**Calculated Poisson's ratio, minimum optical phonon frequency and Debye temperature of crystals that contain titanium**

This table contains 19 crystals that contain titanium. For each, the Poisson's ratio, minimum optical phonon frequency and Debye temperature were calculated with r2SCAN in the unnamed code.

```
crystal           structure  Poisson's ratio  min. optical phonon at Γ (cm⁻¹)  elastic Debye temperature (K)
CaTiO3     cubic perovskite            0.251                          -129.84                         796.79
ZrTi2NbN4              P4mm            0.253                           147.31                         757.51
HfTi2C3              I4/mmm            0.200                           180.46                         724.30
HfTiN2                 Pmmn            0.262                           151.31                         595.43
TiAl6W               P4/mmm            0.192                           137.75                         588.87
TiWC2                  Pmm2            0.295                           133.40                         554.50
HfTi3N2                Amm2            0.269                            65.75                         553.72
TiInO3     cubic perovskite            0.325                          -186.27                         528.11
Sr2ZrTiO6              Amm2            0.284                            77.13                         525.13
TiWN                   P3m1            0.283                           164.19                         509.82
CdTiO3                  R3c            0.305                            99.10                         492.10
TiMoC                I4_1md            0.338                           174.82                         473.43
Ti3Al2Mo3               R32            0.334                           102.03                         416.60
TiAlCu2                P4mm            0.341                           180.24                         396.72
TiPtRuSi2             I-4m2            0.335                            73.49                         391.44
TiTaSi2                R-3m            0.330                           164.94                         358.36
TiZn3            Cu3Au type            0.320                           146.75                         351.98
TiAlCuW               F-43m            0.355                           164.88                         327.43
TiTaRuW               F-43m            0.355                           158.87                         320.38
```

HfTiN2 and TiAl6W have nearly the same Debye temperature (595.43 K and 588.87 K) but clearly different Poisson's ratios (0.262 and 0.192). As a tendency, the crystals with the higher Debye temperatures have the lower Poisson's ratios.

TiMoC and TiZn3 depart from this tendency. The Debye temperature of TiMoC is higher (473.43 K against 351.98 K), but its Poisson's ratio is higher (0.338 against 0.320). The 3 crystals that contain hafnium have a mean Poisson's ratio of 0.244, the others a mean of 0.306. In the table of phonon frequencies, a negative value stands for an imaginary mode. Such a mode shows that the structure is unstable as given.